Table of mean nearest-neighbour distance, formation energy and density, calculated with optB88-vdW in CP2K, covering 19 crystals that contain tellurium. The mean atomic mass is not a calculated result but follows from the formula.

| crystal | structure | mean nearest-neighbour distance (Å) | formation energy (eV/atom) | mean atomic mass (u) | density (g/cm³) |
|---|---|---|---|---|---|
| Zr4TeSe2S5 | Cm | 2.62 | −1.6243 | 67.6 | 4.498 |
| Ga4TeSeS2 | P3m1 | 2.48 | −0.6072 | 68.7 | 4.446 |
| Ti2Te3S | P3m1 | 2.70 | −0.8021 | 85.1 | 5.325 |
| Ti2Te3Se | P2_1/m | 2.72 | −0.8421 | 92.9 | 5.607 |
| TaMoTe2S2 | P3m1 | 2.58 | −0.6680 | 99.4 | 7.165 |
| Cd5TeSe4 | I-4m2 | 2.71 | −0.5961 | 100.6 | 5.344 |
| Sn4Te2SeS | P2/m | 3.08 | −0.3900 | 105.1 | 5.688 |
| Y4Te3 | R-3m | 3.07 | −1.2141 | 105.5 | 5.723 |
| Sb2TeSe2 | R3m | 2.97 | −0.2159 | 105.8 | 5.777 |
| W3MoTe2Se6 | P-6m2 | 2.60 | −0.3941 | 114.7 | 8.346 |
| NaAuTe | P6_3/mmc | 2.98 | −0.5085 | 115.9 | 6.976 |
| CdPtTeSe | P4/mmm | 2.84 | −0.1734 | 128.5 | 9.183 |
| Au2Ge2Te5 | P-3m1 | 2.95 | −0.0311 | 130.8 | 8.040 |
| ZnPbTe2 | P-6m2 | 2.83 | −0.2301 | 131.9 | 5.539 |
| Bi3SbTe4S2 | Cm | 3.01 | −0.3038 | 132.3 | 6.708 |
| W2Te3Se | P2_1/m | 2.72 | −0.1379 | 138.2 | 8.726 |
| GeBi2Te4 | I-4m2 | 3.10 | −0.0548 | 143.0 | 6.729 |
| Bi2TeSe | P3m1 | 3.08 | −0.2729 | 156.1 | 7.572 |
| Pb2Bi2Te5 | P-3m1 | 3.13 | −0.2904 | 163.4 | 7.233 |

The highest formation energy in the table is that of Au2Ge2Te5 (−0.0311 eV/atom), the lowest that of Zr4TeSe2S5 (−1.6243 eV/atom). In crystals whose formation energy is higher, the mean atomic mass is mostly higher.

Au2Ge2Te5 goes against this: its formation energy is higher than that of Pb2Bi2Te5 (−0.0311 eV/atom against −0.2904 eV/atom), yet its mean atomic mass of 130.8 u is lower than the 163.4 u of Pb2Bi2Te5. The same happens with Ga4TeSeS2 against Y4Te3. Ga4TeSeS2 shows the higher formation energy, −0.6072 eV/atom to −1.2141 eV/atom, while its mean atomic mass of 68.7 u is lower than the 105.5 u of Y4Te3.

Caution: some of these crystals exist only on paper, and the calculations cannot tell which of them can be made.